## Tabulated band gap, ionisation energy and electron affinity of films that contain gallium

For 9 films that contain gallium, the band gap, ionisation energy and electron affinity were calculated with HISS in the unnamed code. The values are collected in the following table. The geometries had been optimized with HSE06 prior to the calculations reported here.

<table>
<tr><th>crystal</th><th>crystal structure</th><th>film</th><th>band gap (eV)</th><th>ionisation energy (eV)</th><th>electron affinity (eV)</th></tr>
<tr><td>Ga2In2Te5S(010)</td><td>Cm</td><td>8.3 Å</td><td>2.35</td><td>6.2</td><td>3.85</td></tr>
<tr><td>Ga2GeTe(110)</td><td>I-42d</td><td>8.4 Å</td><td>1.36</td><td>5.2</td><td>3.81</td></tr>
<tr><td>SrAlGaSe4(100)</td><td>P4/nbm</td><td>15.3 Å</td><td>3.39</td><td>7.0</td><td>3.65</td></tr>
<tr><td>Al2Ga3SbP4(11-20)</td><td>R3m</td><td>3.9 Å</td><td>2.76</td><td>6.2</td><td>3.49</td></tr>
<tr><td>GaAg2BS4(100)</td><td>I-4</td><td>5.5 Å</td><td>3.02</td><td>6.2</td><td>3.20</td></tr>
<tr><td>Ga2O3(100)</td><td>Pbcn</td><td>11.0 Å</td><td>5.06</td><td>8.1</td><td>3.07</td></tr>
<tr><td>Zn2GaNO2(100)</td><td>Cmc2_1</td><td>4.8 Å</td><td>3.75</td><td>6.6</td><td>2.80</td></tr>
<tr><td>RbGaSbH(11-20)</td><td>P3m1</td><td>10.9 Å</td><td>2.11</td><td>4.5</td><td>2.34</td></tr>
<tr><td>GaBiO3(001)</td><td>Pcca</td><td>14.9 Å</td><td>3.55</td><td>5.9</td><td>2.32</td></tr>
</table>

For most pairs of crystals, the one with the higher ionisation energy also has the larger band gap. The comparison of Ga2In2Te5S(010) with GaBiO3(001) departs from the trend: the ionisation energy is 6.2 eV for Ga2In2Te5S(010) and 5.9 eV for GaBiO3(001), but the band gap is 2.35 eV and 3.55 eV, so Ga2In2Te5S(010) has the smaller value. Splitting the table by whether the crystals contain oxygen gives a mean ionisation energy of 6.9 eV for those 3 and 5.9 eV for the rest. The ionisation energy ranges from 4.5 eV for RbGaSbH(11-20) to 8.1 eV for Ga2O3(100).